### Crystals that contain silicon, calculated minimum optical phonon frequency, volume per atom and formation energy

The table lists the minimum optical phonon frequency, volume per atom and formation energy of 12 crystals that contain silicon, as calculated with SevenNet-0+D3(BJ) in SevenNet.

| crystal | min. optical phonon at Γ (cm⁻¹) | volume per atom (Å³) | formation energy (eV/atom) |
|---|---|---|---|
| SiO2 (I4_1/amd) | 306.0 | 8.552 | -2.687 |
| SiGeO4 (Cmmm) | 195.9 | 8.720 | -2.244 |
| ZrSi5N8 (F-43m) | 204.1 | 9.256 | -1.053 |
| SiCO4 (C222_1) | 94.0 | 10.156 | -1.887 |
| HfSi2SnO8 (I-4m2) | 136.7 | 10.894 | -2.752 |
| Sc2TiSiO7 (Cm) | 126.2 | 12.347 | -3.308 |
| BaSr2MgSi2O8 (P-3m1) | 44.4 | 13.227 | -3.133 |
| SiCO4 (P-6m2) | -233.5 | 13.578 | -1.722 |
| SiCO4 (P6_3mc) | -196.9 | 13.611 | -1.736 |
| ZrSiN2O (Cc) | 109.5 | 15.653 | -1.814 |
| SnSiO4 (R-3m) | -255.2 | 22.333 | -1.848 |
| SnSiO4 (P6_3mc) | -120.4 | 22.698 | -2.025 |

A tendency can be seen for the volume per atom to be smaller in crystals whose minimum optical phonon frequency is higher. Sc2TiSiO7 and SiCO4 (C222_1) go against this. Although the minimum optical phonon frequency of Sc2TiSiO7 (126.2 cm⁻¹) is higher than that of SiCO4 (C222_1) (94.0 cm⁻¹), a larger volume per atom is obtained for Sc2TiSiO7: 12.347 Å³ against 10.156 Å³.

The tendency is also broken by ZrSiN2O and BaSr2MgSi2O8. With 109.5 cm⁻¹, the minimum optical phonon frequency of ZrSiN2O is higher than the 44.4 cm⁻¹ of BaSr2MgSi2O8, whereas its volume per atom of 15.653 Å³ is larger than the 13.227 Å³ of BaSr2MgSi2O8. For SiO2, a minimum optical phonon frequency of 306.0 cm⁻¹ is calculated, which is the highest in the table. The lowest minimum optical phonon frequency is that of SnSiO4 (R-3m), -255.2 cm⁻¹. A mean minimum optical phonon frequency of -112.1 cm⁻¹ is found for the 3 crystals that contain carbon, compared with 83.0 cm⁻¹ for the rest. The phonon frequencies are tabulated with imaginary ones written as negative. Any negative value thus shows that this form of the structure is not stable.